## Crystals of two elements and their Debye temperature and maximum zone-centre phonon frequency without LO shift

For 13 crystals of two elements, we calculated the Debye temperature and maximum zone-centre phonon frequency without LO shift with PBEsol, running VASP 6.6.1. Here is what came out.

| crystal | structure | elastic Debye temperature (K) | max. phonon at Γ, no LO shift (cm⁻¹) |
|---|---|---|---|
| Mg2Ge | antifluorite | 439.3 | 254 |
| ZnSe | rock salt | 306.0 | 85 |
| GaAs | wurtzite | 331.6 | 264 |
| CaHg | CsCl type | 194.8 | 134 |
| TaMo3 | P4/mmm | 408.1 | 256 |
| La3Mg | Cu3Au type | 196.2 | 175 |
| Al3Ni2 | P-3m1 | 602.3 | 380 |
| ScAu4 | I4/m | 230.0 | 222 |
| CuSn2 | fluorite | 155.0 | 133 |
| GaN | P4_2/mnm | 565.5 | 728 |
| Nb2C | CdI2 type | 381.5 | 633 |
| MnPt | P4/mmm | 313.3 | 226 |
| CoB | Pnma | 781.5 | 725 |

As a rough rule here, the higher the maximum zone-centre phonon frequency without LO shift, the higher the Debye temperature. Compare GaAs with Mg2Ge. The maximum zone-centre phonon frequency without LO shift is higher for GaAs (264 cm⁻¹ against 254 cm⁻¹), but the Debye temperature of GaAs is lower (331.6 K against 439.3 K). A further exception is CaHg compared with ZnSe. Although the maximum zone-centre phonon frequency without LO shift of CaHg is higher (134 cm⁻¹ versus 85 cm⁻¹), its Debye temperature is lower (194.8 K versus 306.0 K). The Debye temperature ranges from 155.0 K for CuSn2 up to 781.5 K for CoB.